Given: the density and volume per atom of 12 crystals that contain tungsten, as calculated with SevenNet-0 in SevenNet. The formula alone fixes the mean atomic mass, so it is not a result of the calculations.

| crystal | density (g/cm³) | volume per atom (Å³) | mean atomic mass (u) |
|---|---|---|---|
| WMo2N3 (P-6m2) | 11.306 | 10.2 | 69.6 |
| Zr2Hf2TiWN6 (C2) | 10.500 | 11.3 | 71.3 |
| HfWN2 (P-6) | 14.063 | 11.5 | 97.6 |
| W2SiC (P-6m2) | 13.225 | 12.8 | 101.9 |
| W2MoSi4Ge2 (Fmm2) | 9.313 | 14.3 | 80.1 |
| WO3 (P2_1/c) | 6.659 | 14.5 | 58.0 |
| WSiGe (Amm2) | 10.809 | 14.6 | 94.9 |
| CoW2Mo (Heusler) | 14.602 | 14.9 | 130.6 |
| CoNi3W8 (Pm-3m) | 14.849 | 15.9 | 142.1 |
| TaW3Mo3 (Cm) | 14.790 | 16.4 | 145.8 |
| NbW2 (Fmmm) | 15.134 | 16.8 | 153.5 |
| TaW (P4/mmm) | 17.655 | 17.2 | 182.4 |

The volume per atom ranges from 10.2 Å³ for WMo2N3 to 17.2 Å³ for TaW. Where the mean atomic mass is higher, the volume per atom tends to be larger as well.

HfWN2 breaks this tendency: its mean atomic mass is higher than that of WO3 (97.6 u against 58.0 u), yet its volume per atom is smaller (11.5 Å³ against 14.5 Å³). The mean volume per atom is 11.0 Å³ among the 3 crystals that contain nitrogen and 15.3 Å³ among the rest.